Table of maximum zone-centre phonon frequency without LO shift and volume per atom for crystals that contain tellurium

We computed the maximum zone-centre phonon frequency without LO shift and volume per atom of 13 crystals that contain tellurium at the PET-MAD-S 1.6 level in UPET, and the table gathers the values.

| crystal | max. phonon at Γ, no LO shift (cm⁻¹) | volume per atom (Å³) |
|---|---|---|
| CdHg4Te3Se2 (C2/m) | 130.7 | 26.65 |
| CdTe (P6_3mc) | 156.8 | 35.21 |
| K6ZnTe4 (P6_3mc) | 158.1 | 38.80 |
| Cd5Pb3Te8 (Cm) | 164.8 | 35.98 |
| Ge2BiSbTe5 (Cm) | 165.2 | 32.80 |
| Hg3TeSe2 (P3m1) | 172.4 | 31.67 |
| KTe2Se6 (R-3m) | 186.9 | 34.48 |
| MgPb3Te2Se2 (R3m) | 219.7 | 30.03 |
| MgZn3HgTe5 (R3m) | 285.5 | 30.86 |
| Zn4TeSe2S (P3m1) | 304.1 | 23.35 |
| Al3Te4 (Fd-3m) | 309.7 | 28.27 |
| ScZn2Te3Cl (P-6m2) | 351.4 | 24.20 |
| Al2TeS (Fmmm) | 463.7 | 25.15 |

As a rule, though not a strict one, the maximum zone-centre phonon frequency without LO shift decreases as the volume per atom increases. One exception is given by KTe2Se6 and CdHg4Te3Se2: the volume per atom is larger for KTe2Se6 (34.48 Å³) than for CdHg4Te3Se2 (26.65 Å³), while the maximum zone-centre phonon frequency without LO shift is higher for KTe2Se6 (186.9 cm⁻¹) than for CdHg4Te3Se2 (130.7 cm⁻¹). The volume per atom ranges from 23.35 Å³ for Zn4TeSe2S to 38.80 Å³ for K6ZnTe4.